### Calculated density, transverse speed of sound and longitudinal speed of sound of crystals of space group Fm-3m that contain oxygen

This data set lists the density, transverse speed of sound and longitudinal speed of sound of 6 crystals of space group Fm-3m that contain oxygen. All values were calculated with r2SCAN+rVV10 in the unnamed code.

| crystal | density (g/cm³) | transverse speed of sound (km/s) | longitudinal speed of sound (km/s) |
|---|---|---|---|
| Ba2TiPbO6 | 7.4 | 3.5 | 6.13 |
| Ba2NbAlO6 | 6.5 | 4.1 | 7.09 |
| Sr2HfGeO6 | 7.1 | 4.1 | 7.00 |
| TaAlPb2O6 | 10.0 | 3.2 | 5.81 |
| Ba2TaAlO6 | 7.6 | 3.8 | 6.57 |
| Sr2HfPbO6 | 7.6 | 3.3 | 5.94 |

Crystals with a higher longitudinal speed of sound generally have a lower density, although the pattern is not without exceptions. One counter-example is Ba2TaAlO6, whose longitudinal speed of sound of 6.57 km/s is higher than the 6.13 km/s of Ba2TiPbO6. Even so, its density is higher, at 7.6 g/cm³ compared with 7.4 g/cm³. Across the set, density ranges from 6.5 g/cm³ for Ba2NbAlO6 to 10.0 g/cm³ for TaAlPb2O6.